### Table: mean nearest-neighbour distance and effective hole mass, crystals of space group Imm2

Below are 11 crystals of space group Imm2 with their mean nearest-neighbour distance and effective hole mass. All values were calculated in VASP at the PBE level.

| crystal | mean nearest-neighbour distance (Å) | hole mass (mₑ) |
|---|---|---|
| Ge2N2O | 1.8074 | 1.3 |
| Mg3Zn5O8 | 1.9691 | 0.9 |
| Zr3Si3N8 | 1.8095 | 0.6 |
| Zr2HfNi3Sn3 | 2.6496 | 0.6 |
| MgZn6CdO8 | 1.9853 | 0.5 |
| Be4CdSe4S | 2.2316 | 0.4 |
| Ga5SbP4 | 2.4089 | 0.3 |
| Al6BAs6P | 2.3988 | 0.3 |
| Zn3TeSe2 | 2.5139 | 0.2 |
| Mg2ZnCd4HgTe8 | 2.7918 | 0.2 |
| ZnCd2TeSe2 | 2.6361 | 0.1 |

- On the whole, crystals with a larger mean nearest-neighbour distance have a smaller effective hole mass, though not without exception.
- The trend fails for Zr2HfNi3Sn3 and Al6BAs6P. Although the mean nearest-neighbour distance of Zr2HfNi3Sn3 is larger (2.6496 Å, against 2.3988 Å), its effective hole mass is larger, at 0.6 mₑ against 0.3 mₑ.
- The largest effective hole mass in the table is that of Ge2N2O (1.3 mₑ), the smallest that of ZnCd2TeSe2 (0.1 mₑ).
- For the 3 entries that contain oxygen, the mean effective hole mass comes to 0.9 mₑ, against 0.3 mₑ for the others.